**Table of effective hole mass, effective electron mass, formation energy and maximum zone-centre phonon frequency without LO shift for crystals that contain gallium**

Here are 9 crystals that contain gallium with their effective hole mass, effective electron mass, formation energy and maximum zone-centre phonon frequency without LO shift. The values were calculated with LDA, using GPAW.

| crystal | structure | hole mass (mₑ) | electron mass (mₑ) | formation energy (eV/atom) | max. phonon at Γ, no LO shift (cm⁻¹) |
|---|---|---|---|---|---|
| Ga2CS | R3m | 0.3 | 0.308 | −0.058 | 656.67 |
| Ga3As2P | P3m1 | 0.1 | 0.054 | −0.322 | 369.05 |
| GaBS2 | P-6m2 | 0.7 | 0.463 | −0.443 | 974.53 |
| GaAlP2 | P3m1 | 0.3 | 0.274 | −0.491 | 441.80 |
| GaInSe2 | P6_3mc | 0.1 | 0.071 | −0.496 | 276.34 |
| GaInS2 | P-6m2 | 0.3 | 0.146 | −0.647 | 350.77 |
| BeGaAgS3 | P-1 | 1.3 | 0.220 | −0.652 | 635.81 |
| GaBN2 | P3m1 | 0.7 | 0.404 | −0.681 | 1095.15 |
| GaN | zinc blende | 0.4 | 0.163 | −0.708 | 592.27 |

The maximum zone-centre phonon frequency without LO shift ranges from 276.34 cm⁻¹ for GaInSe2 up to 1095.15 cm⁻¹ for GaBN2. As a rough guide, the crystals whose effective electron mass is larger are mostly also the ones whose maximum zone-centre phonon frequency without LO shift is higher. An example that does not fit is GaBS2, whose effective electron mass of 0.463 mₑ is larger than the 0.404 mₑ of GaBN2, while its maximum zone-centre phonon frequency without LO shift, at 974.53 cm⁻¹, is lower than the 1095.15 cm⁻¹ of GaBN2.